## A table of degree of spin polarisation near the Fermi level and density of states near the Fermi level for crystals of three elements

The table we put together listed the degree of spin polarisation near the Fermi level and density of states near the Fermi level of 10 crystals of three elements, all calculated with SCAN in VASP 6.6.1.

\begin{tabular}{lrrr}
\hline
crystal & structure & degree of spin polarisation (\%) & DOS within 0.2 eV of the Fermi level (states/eV per atom) \\
\hline
Al2CoNi & Heusler & 36.9 & 0.216 \\
NiCu2Ag & P-3m1 & 29.2 & 0.478 \\
CoNiB & Fmmm & 35.0 & 0.524 \\
TiVP2 & Imm2 & 39.9 & 0.530 \\
CdCo2Ge & Heusler & 35.9 & 0.646 \\
TiCo4W & F-43m & 10.8 & 0.756 \\
NiCuRh & I4mm & 53.2 & 0.866 \\
Co2NiCu & I4/mmm & 67.9 & 0.885 \\
CoNi6Pt & R-3m & 68.8 & 0.948 \\
Co2AgSn & F-43m & 74.7 & 1.033 \\
\hline
\end{tabular}

Crystals whose density of states near the Fermi level was higher usually had a degree of spin polarisation near the Fermi level that was higher as well, with some exceptions. An exception we marked was TiCo4W. Its density of states near the Fermi level of 0.756 states/eV per atom was higher than the 0.216 states/eV per atom of Al2CoNi, but its degree of spin polarisation near the Fermi level of 10.8 % came out lower than the 36.9 % of Al2CoNi.